### Calculated shear modulus and net spin moment per atom for crystals that contain copper

This entry collects shear modulus and net spin moment per atom for 11 crystals that contain copper. None of the values is measured: I calculated all of them in VASP 6.6.1 with PBE.

```
crystal                shear modulus (GPa)  net moment per atom (μB)
AlCoCu (half-Heusler)                    4                       0.2
Al2CuO4 (spinel)                        42                       0.1
CuRh (CsCl type)                        46                       0.5
CoCu3 (Cu3Au type)                      50                       0.3
FeCu3 (P4/mmm)                          54                       0.7
CoCu2 (I4/mmm)                          55                       0.5
NiCu (P4/mmm)                           62                       0.3
CoCu (P4/nmm)                           69                       0.8
CoNiCu (I4mm)                           78                       0.7
Co3Cu (Cu3Au type)                      81                       1.3
Co2Cu (CdI2 type)                       82                       1.1
```

I see a general tendency for the shear modulus to be higher in crystals whose net spin moment per atom is larger. The tendency does not hold for CuRh and NiCu: with 0.5 μB the net spin moment per atom of CuRh is larger than the 0.3 μB of NiCu, while the shear modulus of CuRh, 46 GPa, is lower than that of NiCu, 62 GPa. The shear modulus ranges from 4 GPa for AlCoCu to 82 GPa for Co2Cu.